# Bulk modulus and shear modulus across crystals that contain tin

The table below lists the bulk modulus and shear modulus of 20 crystals that contain tin, calculated with MACE-MPA-0+D3(BJ) in MACE. The mean atomic mass in the table is not a calculated result but follows directly from the chemical formula.

```
crystal        structure  bulk modulus (GPa)  shear modulus (GPa)  mean atomic mass (u)
CsRbSnBr6          F-43m                11.3                 6.78                    91
Ge2SnN4           P2_1/m               169.8                47.23                    46
HfSi2SnO8          I-4m2               215.3                95.26                    40
Li2SnS2O              P1                42.5                17.31                    35
TiSnPb2O6          Fm-3m               169.4                33.93                    68
VSnS4               P3m1                45.2                17.95                    50
Na4Zn2GeSnO8         P-1               110.0                63.28                    34
ZrSnSe2S2             Pm                40.4                22.15                    72
SiGe4SnN8             Pm               169.3                57.82                    39
SiGe2SnO8             P1                17.1                21.12                    35
Sc2CdSnO6          P-6m2               137.9                28.08                    42
Li4Sn2SO5             Cm                54.2                24.72                    31
ZnSn3O4             Pmm2                41.8                16.89                    61
BaCaSn2O6         P4/mmm               148.9                83.94                    51
Si2GeSnO8             Pm               240.3               144.79                    31
Mg2SnSe3            Immm                61.3                29.96                    67
SnSe2          CdI2 type                27.2                15.97                    92
SnSiO4              Cmmm               238.2               132.83                    35
ZnSnAsP       I2_12_12_1                74.2                29.17                    72
Zr2HfSnO8           C222               159.0                31.93                    51
```

Sorting the table by bulk modulus shows the shear modulus changing in the same direction in most cases, if not in all. Among the crystals that break the pattern are Ge2SnN4 and BaCaSn2O6, where a higher bulk modulus for Ge2SnN4 (169.8 GPa against 148.9 GPa) goes with a lower shear modulus (47.23 GPa against 83.94 GPa). The highest bulk modulus in the set belongs to Si2GeSnO8 (240.3 GPa), and the lowest belongs to CsRbSnBr6 (11.3 GPa). Separating out the 5 crystals that contain silicon gives a mean bulk modulus of 176.0 GPa for that group and 86.2 GPa for the remainder.